Table of Grüneisen parameter, linear thermal expansion coefficient at 300 K and longitudinal speed of sound for crystals of two elements

PET-OMAD-S calculations in UPET supplied the Grüneisen parameter, linear thermal expansion coefficient at 300 K and longitudinal speed of sound of the 9 crystals of two elements in the following table.

| crystal | structure | Grüneisen parameter at 300 K | linear thermal expansion at 300 K (×10⁻⁶/K) | longitudinal speed of sound (km/s) |
|---|---|---|---|---|
| YPb3 | Cu3Au type | 2.278 | 21 | 2.475 |
| LaTl3 | Cu3Au type | 2.382 | 25 | 2.544 |
| HfS2 | Fd-3m | 0.540 | 7 | 3.712 |
| Al3Pt5 | Cmmm | 2.618 | 11 | 4.503 |
| AlAg | Pmmn | 1.872 | 15 | 4.783 |
| ZrSe | WC type | 1.505 | 8 | 5.556 |
| TiAl3 | Cmmm | 1.232 | 10 | 7.156 |
| Mn2B | I4/mcm | 1.876 | 8 | 8.200 |
| SiC | Imm2 | 0.747 | 3 | 10.629 |

The longitudinal speed of sound ranges from 2.475 km/s for YPb3 to 10.629 km/s for SiC. The linear thermal expansion coefficient at 300 K and the longitudinal speed of sound broadly run against each other: crystals whose linear thermal expansion coefficient at 300 K is larger mostly have a lower longitudinal speed of sound. A departure from this is found for TiAl3 and HfS2. Although the linear thermal expansion coefficient at 300 K of TiAl3 is larger (10 ×10⁻⁶/K versus 7 ×10⁻⁶/K), its longitudinal speed of sound is higher (7.156 km/s versus 3.712 km/s).